### Films with (110) faces: work function and density of states near the Fermi level

Calculated work function and density of states near the Fermi level of 10 films with (110) faces. Method PBE, program Quantum ESPRESSO 7.5.

<table>
<tr><th>crystal</th><th>crystal structure</th><th>film</th><th>work function (eV)</th><th>DOS within 0.2 eV of the Fermi level (states/eV per atom)</th></tr>
<tr><td>CoTe2(110)</td><td>Pa-3</td><td>8.9 Å</td><td>4.7</td><td>0.702</td></tr>
<tr><td>Fe3Co(110)</td><td>Fm-3m</td><td>8.0 Å</td><td>4.8</td><td>0.752</td></tr>
<tr><td>LiInAg2(110)</td><td>Heusler</td><td>9.4 Å</td><td>4.0</td><td>0.335</td></tr>
<tr><td>LiInO(110)</td><td>–</td><td>9 Å, In at the surface</td><td>4.1</td><td>0.163</td></tr>
<tr><td>CoCuAs4(110)</td><td>P-1</td><td>5.8 Å</td><td>4.7</td><td>0.608</td></tr>
<tr><td>Ti2Pd(110)</td><td>I4/mmm</td><td>8.8 Å</td><td>4.0</td><td>1.398</td></tr>
<tr><td>Hf2NbC3(110)</td><td>–</td><td>10 Å, Nb at the surface</td><td>4.3</td><td>0.502</td></tr>
<tr><td>InP(110)</td><td>–</td><td>10 Å, In at the surface</td><td>4.6</td><td>0.514</td></tr>
<tr><td>ZnAu(110)</td><td>CsCl type</td><td>9.0 Å</td><td>4.7</td><td>0.252</td></tr>
<tr><td>LiAl(110)</td><td>Fd-3m</td><td>9.0 Å</td><td>4.1</td><td>0.311</td></tr>
</table>

Density of states near the Fermi level and work function show no clear relation in this table.